**Films with (001) faces and their ionisation energy, minimum direct gap, electron affinity and surface energy**

We tabulate the ionisation energy, minimum direct gap, electron affinity and surface energy for 9 films with (001) faces. Every entry was calculated. The method is PBEsol, and the program is Quantum ESPRESSO 7.5.

```
crystal	crystal structure	film	ionisation energy (eV)	minimum direct gap (eV)	electron affinity (eV)	surface energy (J/m²)
SrCaSi(001)	Pnma	18.0 Å	2.5	0.32	2.213	0.708
LiMgN(001)	Pnma	12.5 Å	2.9	0.62	2.400	1.887
YSc4N5(001)	I4/m	4.6 Å	3.2	0.47	2.740	1.176
Sc2AlN3(001)	Immm	9.2 Å	3.4	0.91	2.494	2.779
RbH(001)	rock salt	11.9 Å	3.5	2.92	0.688	0.128
CaTiO3(001)	Pnma	10.7 Å	6.2	2.76	3.427	1.047
BaCl2(001)	Pnma	18.7 Å	6.6	5.03	1.539	0.282
NaCl(001)	rock salt	5.6 Å	6.8	5.07	1.743	0.165
TiO2(001)	Pbcn	4.9 Å	7.0	2.54	4.470	1.030
```

The surface energy mostly grows with the electron affinity. A few crystals may break this pattern. An exception: TiO2(001) has an electron affinity of 4.470 eV, above the 2.400 eV of LiMgN(001). Its surface energy, 1.030 J/m², is lower than the 1.887 J/m² of LiMgN(001). The highest surface energy belongs to Sc2AlN3(001), with 2.779 J/m². The lowest belongs to RbH(001), with 0.128 J/m². 3 crystals contain nitrogen. Their mean surface energy is 1.947 J/m². The mean for the others is 0.560 J/m².